# Lattice parameter a and Poisson's ratio for a set of crystals with the rock-salt structure

Here are 7 crystals with the rock-salt structure with their lattice parameter a and Poisson's ratio. None of these numbers were measured. They come from optPBE-vdW calculations run in VASP 6.6.1.

\begin{tabular}{lrr}
\hline
crystal & a (Å) & Poisson's ratio \\
\hline
BeO & 3.66 & 0.2625 \\
CO & 4.01 & 0.2147 \\
MgO & 4.24 & 0.1830 \\
CdO & 4.79 & 0.3374 \\
CaO & 4.84 & 0.2137 \\
SrO & 5.21 & 0.2312 \\
BaO & 5.58 & 0.2799 \\
\hline
\end{tabular}

At the top for Poisson's ratio stands CdO, with 0.3374. At the bottom stands MgO, with 0.1830. There is no obvious pattern between the Poisson's ratio and the lattice parameter a in these data. Look at BeO 0.2625, MgO 0.1830, CaO 0.2137, SrO 0.2312, BaO 0.2799. Only one element changes, down a single group, yet the Poisson's ratio changes direction along the way. By Poisson's ratio, CO and CaO are almost twins, at 0.2147 and 0.2137. By lattice parameter a they are not. It is 4.01 Å for CO and 4.84 Å for CaO.